**A table of computed mean nearest-neighbour distance, density and formation energy for crystals of space group Cm that contain molybdenum**

Computed values of the mean nearest-neighbour distance, density and formation energy are given for 10 crystals of space group Cm that contain molybdenum. We used PET-OMat-S within UPET. The mean atomic mass is not a computed result. It follows directly from the chemical formula.

```
crystal      mean atomic mass (u)  mean nearest-neighbour distance (Å)  density (g/cm³)  formation energy (eV/atom)
TaAl6Cu2Mo2                  60.2                                 2.63              6.7                     -0.1453
Mo3Si5Ge                     55.7                                 2.61              6.7                     -0.4113
ZrHfTi3MoN6                  49.4                                 2.13              7.8                     -1.5284
ZrHfMo2N4                    64.7                                 2.18              9.9                     -1.0407
Al2W3MoN6                    65.5                                 2.07             11.0                     -0.5454
W3Mo5N8                      71.5                                 2.17             11.7                     -0.4178
Ru5Mo                       100.2                                 2.66             11.8                     -0.0118
WMoN2                        77.0                                 2.18             12.6                     -0.3833
Ta4WMoC2N4                   90.3                                 2.22             13.9                     -0.8453
Pt5Mo                       178.6                                 2.74             19.0                     -0.1651
```

A higher formation energy usually goes with a larger mean nearest-neighbour distance in this set. An exception appears for Al2W3MoN6 and ZrHfMo2N4. Their formation energies are -0.5454 eV/atom and -1.0407 eV/atom, so the formation energy of Al2W3MoN6 is higher. Their mean nearest-neighbour distances are 2.07 Å and 2.18 Å, so the mean nearest-neighbour distance of Al2W3MoN6 is smaller.